### Table of density and volume per atom for crystals that contain antimony

Listed here are 13 crystals that contain antimony with their density and volume per atom. These are calculated values, obtained with PBE+D3(BJ) in Quantum ESPRESSO, not measurements. Unlike the other columns, the mean atomic mass was not calculated but simply taken from the formula.

| crystal | mean atomic mass (u) | density (g/cm³) | volume per atom (Å³) |
|---|---|---|---|
| BiSb (wurtzite) | 165.37 | 6.801 | 40.38 |
| InSb (wurtzite) | 118.29 | 5.593 | 35.12 |
| Cd2SbCl (R3m) | 95.51 | 4.837 | 32.79 |
| BiSb (R3m) | 165.37 | 8.510 | 32.27 |
| BiSb (rock salt) | 165.37 | 8.791 | 31.24 |
| Bi2Sb4Te5Se (P3m1) | 135.16 | 7.196 | 31.19 |
| InSb3Te6 (Cm) | 124.57 | 6.672 | 31.00 |
| GaAlSb2 (P-4m2) | 85.06 | 4.885 | 28.92 |
| InSb2S4Cl (C2/m) | 65.25 | 4.564 | 23.74 |
| InSbS3 (R3m) | 66.55 | 4.828 | 22.89 |
| SnSbF (P-6m2) | 86.49 | 7.034 | 20.42 |
| CuSbPCl (P3m1) | 62.93 | 5.143 | 20.32 |
| LiSbO2 (P4mm) | 40.17 | 4.766 | 14.00 |

Of the crystals listed, BiSb (wurtzite) has the largest volume per atom, at 40.38 Å³, and LiSbO2 has the smallest volume per atom, at 14.00 Å³. As a rule, crystals with a higher mean atomic mass also have a larger volume per atom, though the tendency is not strict. One exception is BiSb (rock salt). Its mean atomic mass is higher than that of InSb (165.37 u against 118.29 u), yet its volume per atom is smaller (31.24 Å³ against 35.12 Å³). Bi2Sb4Te5Se and Cd2SbCl likewise go against the tendency. Of the two, Bi2Sb4Te5Se has the higher mean atomic mass (135.16 u, compared with 95.51 u for Cd2SbCl), and still its volume per atom of 31.19 Å³ is smaller than the 32.79 Å³ of Cd2SbCl. A mean volume per atom of 33.77 Å³ is found for the 4 crystals that contain bismuth, against 25.47 Å³ for all other crystals in the table.